**Results for crystals that contain tantalum: bulk modulus and shear modulus**

In this experiment the bulk modulus and shear modulus of 14 crystals that contain tantalum were computed with PBE, and the unnamed code was used for all runs. The table collects the results.

| crystal | bulk modulus (GPa) | shear modulus (GPa) |
|---|---|---|
| TaW2N3 (P-6m2) | 361 | 175 |
| Ta3Mo2C5 (Immm) | 326 | 194 |
| Ta6CN5 (Amm2) | 300 | 180 |
| Ta2VB6 (R-3m) | 294 | 213 |
| TaCo2Ir (P4/mmm) | 271 | 153 |
| TaVW2 (P2/m) | 244 | 75 |
| Ta6Cr7 (R-3m) | 229 | 77 |
| TaCo (CsCl type) | 212 | 77 |
| HfTaN (P4/nmm) | 207 | 78 |
| Ta2AsP (Pc) | 190 | 111 |
| TaZn2 (cubic Laves) | 154 | 95 |
| ScTaCo2 (P4/mmm) | 144 | 64 |
| Zr2TaNbSi4 (Pmmm) | 141 | 64 |
| TaAgO3 (Fd-3m) | 127 | 59 |

The highest shear modulus in this set belongs to Ta2VB6 (213 GPa) and the lowest to TaAgO3 (59 GPa). Crystals with a higher shear modulus tend to have a higher bulk modulus as well. Compare Ta2AsP with TaVW2: although Ta2AsP has the higher shear modulus, 111 GPa as opposed to 75 GPa, its bulk modulus (190 GPa) is lower than that of TaVW2 (244 GPa). The tendency is broken by Ta2VB6 and TaW2N3 as well. Here the higher shear modulus belongs to Ta2VB6, 213 GPa as opposed to 175 GPa, whereas the bulk modulus is lower for Ta2VB6 (294 GPa) than for TaW2N3 (361 GPa).